**Computed density and volume per atom for a set of crystals of space group R-3m that contain oxygen**

For each of 14 crystals of space group R-3m that contain oxygen, the density and volume per atom were calculated using PBEsol as implemented in VASP, and the results are collected in the following table.

| crystal | density (g/cm³) | volume per atom (Å³) |
|---|---|---|
| Li4NbCo3O8 | 4.949 | 8.9 |
| Li2Co3SbO8 | 5.378 | 9.7 |
| Ti2CO | 5.247 | 9.8 |
| CdNiO2 | 7.795 | 10.8 |
| MgTc4O8 | 6.418 | 10.8 |
| LuAl2CNO | 6.367 | 11.8 |
| GaAuO2 | 10.350 | 12.0 |
| Ga3InCd2O8 | 6.655 | 12.1 |
| BaSrMnWO6 | 7.162 | 13.0 |
| PtSnO2 | 9.891 | 14.5 |
| K2SrC2O6 | 2.910 | 14.8 |
| ErTaS2O2 | 8.187 | 15.0 |
| CaZr4O8 | 4.498 | 15.1 |
| InSbO2 | 6.807 | 16.4 |

The volume per atom and the density do not appear to be correlated in any obvious way for these crystals. The relation used throughout is that density equals mean atomic mass divided by volume per atom. The factor 1.6605 converts from u per Å³ to g/cm³.

Of the crystals listed, 3 contain carbon. Their density averages 4.841 g/cm³, whereas the remaining crystals average 7.099 g/cm³. Across the table, the density is highest for GaAuO2 (10.350 g/cm³) and lowest for K2SrC2O6 (2.910 g/cm³).